The following table covers 15 crystals of space group R-3m. It shows their calculated volume per atom, density and band gap, obtained with PW91 in GPAW 26.7.0. One column needs no calculation at all. The mean atomic mass comes straight from the chemical formula.

| crystal | volume per atom (Å³) | density (g/cm³) | band gap (eV) | mean atomic mass (u) |
|---|---|---|---|---|
| CoPtO2 | 10.6 | 11.254 | 0.000 | 71.5 |
| ZrCdN2 | 13.0 | 7.401 | 1.715 | 57.9 |
| TlBiS2 | 27.6 | 7.174 | 0.409 | 119.4 |
| ZrVC2 | 10.9 | 6.310 | 0.000 | 41.5 |
| TiZn | 15.9 | 5.904 | 0.000 | 56.6 |
| RbLuSe2 | 29.9 | 5.806 | 1.988 | 104.6 |
| AlCd | 20.1 | 5.764 | 0.000 | 69.7 |
| ScGaN2 | 10.6 | 5.590 | 1.491 | 35.7 |
| NaBiS2 | 24.4 | 5.036 | 1.410 | 74.0 |
| BaSrF4 | 18.5 | 4.497 | 6.601 | 50.2 |
| GaP | 21.3 | 3.917 | 0.793 | 50.3 |
| BaMgS2 | 24.9 | 3.762 | 1.989 | 56.4 |
| NaScO2 | 11.9 | 3.482 | 4.046 | 25.0 |
| SrMgS2 | 22.5 | 3.248 | 2.684 | 44.0 |
| CaMgS2 | 20.5 | 2.607 | 2.783 | 32.1 |

Most crystals with a higher density have a smaller band gap. This is a tendency, not a strict rule. ZrCdN2 and AlCd go against this tendency. ZrCdN2 has the higher density of the two (7.401 g/cm³ and 5.764 g/cm³), but its band gap of 1.715 eV is larger than that of AlCd, which is 0.000 eV. The band gap falls steadily along CaMgS2 2.783 eV, SrMgS2 2.684 eV, BaMgS2 1.989 eV. Each step replaces one element by the next one down its group.